**How crystals that contain thallium compare in effective hole mass, effective electron mass and volume per atom**

Here are 6 crystals that contain thallium, each with its effective hole mass, effective electron mass and volume per atom. The numbers come from calculations with LDA, run in GPAW.

```
crystal	structure	hole mass (mₑ)	electron mass (mₑ)	volume per atom (Å³)
TlBr	CsCl type	0.25	0.2	28.17
CsTlCl3	Fm-3m	0.47	0.2	31.29
InTl2I3	Cmmm	0.26	0.3	33.21
Cs2TlBiF6	Fm-3m	0.32	0.4	21.58
KTlTeCl6	F-43m	2.25	0.4	25.57
KTlH4N2	Pm	0.56	0.5	12.26
```

InTl2I3 has the largest volume per atom in the table. The smallest belongs to KTlH4N2. There is a clear tendency here. The effective electron mass is usually smaller when the volume per atom is larger. InTl2I3 and TlBr go against this tendency. InTl2I3 has the larger volume per atom, 33.21 Å³ against 28.17 Å³. Yet its effective electron mass is larger, 0.3 mₑ against 0.2 mₑ. Not all of these crystals are known to be makeable. Calculations of this kind cannot settle that, and some exist only on paper.